The table below summarises the shear modulus, transverse speed of sound and bulk modulus of 10 crystals that contain indium. All values were obtained from PBE calculations performed in GPAW 26.7.0.

| crystal | shear modulus (GPa) | transverse speed of sound (km/s) | bulk modulus (GPa) |
|---|---|---|---|
| InBSbP (P3m1) | 45.91 | 3.0 | 70.55 |
| Sc3In (Cu3Au type) | 33.10 | 2.7 | 61.31 |
| In3AsP2 (I-4m2) | 29.53 | 2.5 | 56.75 |
| InPd (CsCl type) | 27.92 | 1.7 | 113.64 |
| In4SbP3 (Amm2) | 26.97 | 2.4 | 50.61 |
| Al2GaInSb4 (I-42m) | 26.65 | 2.4 | 46.01 |
| AlGaInSb3 (Imm2) | 25.03 | 2.2 | 42.80 |
| AlInCu2Se4 (I-4) | 24.44 | 2.2 | 59.14 |
| In2SeS (Pmn2_1) | 14.72 | 1.7 | 18.35 |
| InCd3 (Cu3Au type) | 4.10 | 0.7 | 39.82 |

InBSbP shows the highest shear modulus of the set (45.91 GPa). At the other end lies InCd3, with 4.10 GPa. On the whole, the data show a positive tendency, with a higher shear modulus mostly found alongside a higher transverse speed of sound.

One exception is Al2GaInSb4 relative to InPd. The transverse speed of sound is 2.4 km/s for Al2GaInSb4 and 1.7 km/s for InPd, but the shear modulus of Al2GaInSb4, 26.65 GPa, is lower than the 27.92 GPa of InPd. Averaged over the 3 crystals that contain phosphorus, the shear modulus is 34.14 GPa. For the other crystals the mean is 22.28 GPa.